**Computed defect formation energy and maximum shift of a host atom for nitrogen interstitials**

Here are 11 nitrogen interstitials, each with its defect formation energy and maximum shift of a host atom as calculated using PBEsol in the unnamed code.

| crystal | crystal structure | defect | defect formation energy (eV) | max. shift of a host atom (Å) |
|---|---|---|---|---|
| Ti8C5 | R-3m | N interstitial, cell of 27 atoms | -3.98 | 0.1 |
| Ru6WMo | P-6m2 | N interstitial, cell of 25 atoms | -0.18 | 0.1 |
| La2AuPt3Si4 | Amm2 | N interstitial, cell of 31 atoms | 0.18 | 0.2 |
| ZrRe2 | P6_3/mmc | N interstitial, cell of 37 atoms | 0.06 | 0.3 |
| ScIrAs | P-62m | N interstitial, cell of 28 atoms | 0.21 | 0.4 |
| Mo | bcc | N interstitial, cell of 33 atoms | 0.40 | 0.4 |
| TaVC2 | P4/mmm | N interstitial, cell of 33 atoms | 3.68 | 0.4 |
| AlGaPN | Pmn2_1 | N interstitial, cell of 33 atoms | 0.66 | 0.5 |
| GaInN2 | P3m1 | N interstitial, cell of 37 atoms | 3.07 | 0.6 |
| Y2Sc3N5 | R-3m | N interstitial, cell of 41 atoms | 2.61 | 0.6 |
| Al2GaInN4 | P-42m | N interstitial, cell of 65 atoms | 3.69 | 0.8 |

For defect formation energy, the N interstitial in Al2GaInN4 sits at the upper end of the table with 3.69 eV and the N interstitial in Ti8C5 at the lower end with -3.98 eV. As a loose trend, the maximum shift of a host atom is larger in those crystals whose defect formation energy is higher. The comparison of the N interstitial in TaVC2 with the N interstitial in AlGaPN goes against the trend. With 3.68 eV to 0.66 eV, the N interstitial in TaVC2 has the higher defect formation energy, but with 0.4 Å to 0.5 Å, its maximum shift of a host atom is the smaller of the two. The defects here are neutral, and their energies refer to atoms exchanged with the pure elements.